**Calculated maximum gap near the Fermi level and distance to the site's neighbours for boron-doped crystals**

The table holds calculated maximum gap near the Fermi level and distance to the site's neighbours. It covers 13 boron-doped crystals. The calculations used PBE in Quantum ESPRESSO 7.5.

| crystal | crystal structure | defect | max. gap near the Fermi level (eV) | mean distance to neighbours (Å) |
|---|---|---|---|---|
| SiSnC2 | P6_3mc | B-doped, cell of 32 atoms | 1.02 | 2.086 |
| Si | diamond | B-doped, cell of 32 atoms | 0.55 | 2.072 |
| TiSi4C5 | R3m | B-doped, cell of 40 atoms | 0.49 | 1.986 |
| Zn6SeS5 | P3m1 | B-doped, cell of 36 atoms | 1.18 | 1.984 |
| SiC | Imm2 | B-doped, +2.25% biaxial strain in the (110) plane, cell of 32 atoms | 0.96 | 1.968 |
| Si4GeC5 | Cm | B-doped, cell of 30 atoms | 1.23 | 1.958 |
| Si3GeO8 | Cmmm | B-doped, cell of 24 atoms | 3.52 | 1.952 |
| MgSiO3 | Imm2 | B-doped, cell of 30 atoms | 4.24 | 1.834 |
| NbSi2BiO8 | I-4m2 | B-doped, cell of 36 atoms | 1.27 | 1.705 |
| GaAlN2 | P3m1 | B-doped, cell of 36 atoms | 2.79 | 1.663 |
| Si5GeN8 | I-4 | B-doped, cell of 28 atoms | 3.57 | 1.612 |
| Y2Si3N4O3 | P-42_1m | B-doped, cell of 48 atoms | 2.41 | 1.579 |
| SiO2 | P6_322 | B-doped, cell of 36 atoms | 5.21 | 1.460 |

As a rule, the distance to the site's neighbours is smaller where the maximum gap near the Fermi level is larger. The rule is not strict. Not every pair fits. For B-doped MgSiO3 the maximum gap near the Fermi level is 4.24 eV and the distance to the site's neighbours is 1.834 Å. For B-doped Y2Si3N4O3 they are 2.41 eV and 1.579 Å. The distance to the site's neighbours of B-doped MgSiO3 is larger, although its maximum gap near the Fermi level is larger. Of all entries, B-doped SiO2 has the largest maximum gap near the Fermi level: 5.21 eV. At the other end is B-doped TiSi4C5, with 0.49 eV.